Calculated densities of states near the Fermi level of crystals that contain hafnium

For 9 crystals that contain hafnium, densities of states near the Fermi level were calculated with Quantum ESPRESSO at the WC level, and the results are collected below. These results rest on structures relaxed earlier with r2SCAN. The column of mean atomic masses follows from each formula and needs no calculation.

```
crystal      structure  mean atomic mass (u)  DOS within 0.2 eV of the Fermi level (states/eV per atom)
HfIn2CdO6        P-6m2                    62                                                       0.10
Sr2HfNbO6       P4/mmm                    54                                                       0.22
HfSi2             Cmcm                    78                                                       0.26
ZrHf2CN2          Imm2                    81                                                       0.26
Zr2Hf2CN3         R-3m                    74                                                       0.29
Hf2NbCN2          Imm2                    82                                                       0.30
HfTa2WC4           R3m                    97                                                       0.31
ZrHf2PC            R3m                    98                                                       0.80
HfNb2      cubic Laves                   121                                                       1.91
```

For density of states near the Fermi level, the range runs from 0.10 states/eV per atom for HfIn2CdO6 up to 1.91 states/eV per atom for HfNb2. Where the density of states near the Fermi level is higher, the mean atomic mass is usually higher too. For Zr2Hf2CN3 and ZrHf2CN2, things go the other way: Zr2Hf2CN3 leads in density of states near the Fermi level with 0.29 states/eV per atom against 0.26 states/eV per atom, but its mean atomic mass is lower, at 74 u compared with 81 u.